## Density and band gap across a set of crystals of space group Pmm2 that contain oxygen

Using VASP at the PBE+D3(BJ) level, we computed the density and band gap of 15 crystals of space group Pmm2 that contain oxygen. The table collects these results.

```
crystal      density (g/cm³)  band gap (eV)
ScAgSeO                 3.97            0.0
CdSn3O4                 6.45            0.0
KTlSeO                  5.10            0.0
AlCuSeO                 4.18            0.0
CdGeI2O2                5.92            0.0
K2InTlSe2O2             4.57            0.0
MgSiI2O2                4.92            0.0
AlAgSeO                 4.00            0.0
ZrNbGe2O8               5.91            0.0
CdGeBr2O2               5.45            0.0
CdGeCl2O2               4.55            0.8
YBiO3                   6.93            1.3
In2BrClO2               5.02            2.1
ZrHfTi2O8               6.50            2.3
Mg2ZrGeO6               3.98            2.5
```

We looked for a link between the density and the band gap in this table and found none that is clear. The series CdGeCl2O2 4.55 g/cm³, CdGeBr2O2 5.45 g/cm³, CdGeI2O2 5.92 g/cm³ changes only one element, taken from successive rows of the same group, and the density grows every time. Averaged over the 5 crystals that contain selenium, the density is 4.36 g/cm³. For the remaining crystals the average is 5.56 g/cm³. Although AlAgSeO and Mg2ZrGeO6 agree closely in density (4.00 g/cm³ and 3.98 g/cm³), the band gap of AlAgSeO is 0.0 eV and that of Mg2ZrGeO6 is 2.5 eV.

As a rule, PBE+D3(BJ) gives band gaps that are smaller than those found in measurements.